Table of change in volume per atom and distance to the site's neighbours for point defects in crystals that contain titanium

The change in volume per atom and distance to the site's neighbours given here for 11 point defects in crystals that contain titanium are results of PET-OMat-S calculations run in UPET.

```
crystal      crystal structure                      defect  change in volume (%)  mean distance to neighbours (Å)
ZrTiSi2O8                   Pm                     6.25% N                 5.643                             1.68
ZrTiN2                      C2   W-doped, cell of 32 atoms                 0.191                             2.20
Ti3Cr3Al2C4               P3m1                    11.1% Nb                 0.805                             2.21
TiNi4SiO8                F-43m  Bi-doped, cell of 28 atoms                 6.317                             2.31
Y3TiO6                   P-62m                     8.33% P                 5.648                             2.32
Rb2TiCl6                 Fm-3m  Ga-doped, cell of 36 atoms                 0.466                             2.40
TiS2                     Fd-3m  Ta-doped, cell of 48 atoms                 0.164                             2.45
TiAlCo2                Heusler  Si-doped, cell of 32 atoms                -0.424                             2.48
Hf4Ti4Si5                 Cmmm  As-doped, cell of 26 atoms                 0.239                             2.70
TiAl2                 I4_1/amd  Zn-doped, cell of 24 atoms                -0.283                             2.82
Ti4AlN3               P6_3/mmc                      25% Ga                -0.120                             2.90
```

Among these crystals, the change in volume per atom is largest for Bi-doped TiNi4SiO8 (6.317 %) and smallest for Si-doped TiAlCo2 (-0.424 %). The change in volume per atom tends to fall as the distance to the site's neighbours rises across the table. The tendency does not hold for Y3TiO6 with 8.33% P and W-doped ZrTiN2. Although Y3TiO6 with 8.33% P has a larger distance to the site's neighbours, 2.32 Å against 2.20 Å, its change in volume per atom of 5.648 % is larger than the 0.191 % of W-doped ZrTiN2. Averaged over the 3 crystals that contain oxygen, the change in volume per atom is 5.869 %. The remaining crystals average 0.130 %.